# Table of formation energy, volume per atom and lattice parameter c for crystals of space group Pmn2_1

We calculated formation energy, volume per atom and lattice parameter c for 13 crystals of space group Pmn2_1. The method was PW91. The program was SIESTA. The results are listed below. Unlike the other columns, the mean atomic mass needs no calculation. It is fixed by the formula.

```
crystal,formation energy (eV/atom),volume per atom (Å³),c (Å),mean atomic mass (u)
MgZnTe2,-0.626,32.5,7.358,86.22
CdHgS2,-0.522,26.6,6.879,94.28
ZrTiGe2,-0.670,17.8,5.316,71.09
ZrTiSi2,-0.831,16.5,5.198,48.82
Pt2SiGe,-0.521,16.4,6.112,122.72
Pd2SiGe,-0.450,16.0,6.327,78.39
Ir2SiGe,-0.423,15.4,6.348,121.29
CoAuSi2,-0.058,14.5,5.987,78.02
Ni2SiGe,-0.343,13.1,5.789,54.53
YTi2AuO6,-2.691,12.2,5.470,47.76
YTi2AgO6,-2.821,11.5,5.377,38.85
YTi2CuO6,-2.849,11.4,5.266,34.42
LiYTi2O6,-3.186,11.0,5.253,28.76
```

The lattice parameter c ranges from 5.198 Å for ZrTiSi2 to 7.358 Å for MgZnTe2. The lattice parameters c mostly follow the mean atomic masses. A crystal with a higher mean atomic mass usually has a larger lattice parameter c. Pt2SiGe and MgZnTe2 run against this tendency. The mean atomic mass of Pt2SiGe is higher, at 122.72 u against 86.22 u. Yet its lattice parameter c is smaller, at 6.112 Å against 7.358 Å. In YTi2CuO6 5.266 Å, YTi2AgO6 5.377 Å, YTi2AuO6 5.470 Å, one element goes down its group of the periodic table. The lattice parameter c increases steadily along the series. The 6 crystals that contain titanium have a mean lattice parameter c of 5.313 Å. The others have a mean of 6.400 Å.